Point defects in crystals that contain sulfur compared by maximum gap near the Fermi level and defect formation energy

Below are the maximum gap near the Fermi level and defect formation energy of 9 point defects in crystals that contain sulfur. All values come from PBEsol calculations run in VASP.

```
crystal    crystal structure                                                                                       defect  max. gap near the Fermi level (eV)  defect formation energy (eV)
Li2S            antifluorite                                                                  S vacancy, cell of 47 atoms                                1.87                           4.7
LaAgSO                P4/nmm                                                           Ag-on-S antisite, cell of 32 atoms                                1.59                           3.3
Zn2SeS                  P3m1  Zn vacancy (next to 3 S and 1 Se), +3% biaxial strain in the (0001) plane, cell of 35 atoms                                1.58                           3.6
SrS2                  I4/mcm                                                                  S vacancy, cell of 23 atoms                                1.37                           1.1
Zn3CdSeS3               P3m1           Zn vacancy (next to 4 S), +3% biaxial strain in the (0001) plane, cell of 31 atoms                                1.35                           3.9
NaS                    P-62m                                                    S vacancy (site 2 of 2), cell of 35 atoms                                1.08                           0.6
LiGaS2                  P3m1                                          S vacancy (next to 1 Ga and 3 Li), cell of 35 atoms                                0.97                           1.3
In2CuAgS4              P-4m2                                                                 Ag vacancy, cell of 31 atoms                                0.34                           0.6
ZnHgS2                  P3m1                                                          Hg-on-Zn antisite, cell of 36 atoms                                0.33                           1.2
```

The defect formation energy and the maximum gap near the Fermi level mostly move together here. A crystal with a higher defect formation energy usually also has a larger maximum gap near the Fermi level. One exception is the Hg-on-Zn antisite in ZnHgS2 compared with the S vacancy in NaS: the Hg-on-Zn antisite in ZnHgS2 has the higher defect formation energy of the two (1.2 eV against 0.6 eV), yet its maximum gap near the Fermi level is smaller (0.33 eV against 1.08 eV). Looking at the maximum gap near the Fermi level, the S vacancy in Li2S comes out on top with 1.87 eV, and the Hg-on-Zn antisite in ZnHgS2 comes last with 0.33 eV. The defects are neutral, and their energies are for atoms exchanged with the pure elements.